Each of the 9 point defects in crystals that contain nitrogen below appears with its maximum atomic spin moment and maximum gap near the Fermi level. The values come from calculations with mBJ in VASP 6.6.1. A prior relaxation with r2SCAN supplies the crystal structures for these calculations.

```
crystal   crystal structure                                      defect  max. spin moment of an atom (μB)  max. gap near the Fermi level (eV)
Si3N4                P6_3/m                  Ga-doped, cell of 28 atoms                               0.4                                 5.0
Si3Ge3N8                P-6                                     6.25% O                               0.1                                 3.8
Al5GaN6                P3m1                                     5.56% C                               0.4                                 4.0
BeSiN2               Pna2_1         Be-on-Si antisite, cell of 32 atoms                               0.6                                 4.7
Si5SnN8                  Pm                  In-doped, cell of 28 atoms                               0.6                                 2.3
Ga2B3N5                  Cm  Ga vacancy (site 2 of 2), cell of 29 atoms                               0.6                                 2.0
AlN                wurtzite                  Cd-doped, cell of 36 atoms                               0.2                                 4.0
Al2PN                    Cm                   O-doped, cell of 36 atoms                               0.1                                 1.5
B6PN5                    R3   B vacancy (site 4 of 4), cell of 47 atoms                               0.5                                 4.0
```

Ga-doped Si3N4 has the largest maximum gap near the Fermi level in the table, 5.0 eV, and O-doped Al2PN the smallest, 1.5 eV. Across the table, the maximum gap near the Fermi level and the maximum atomic spin moment appear unrelated.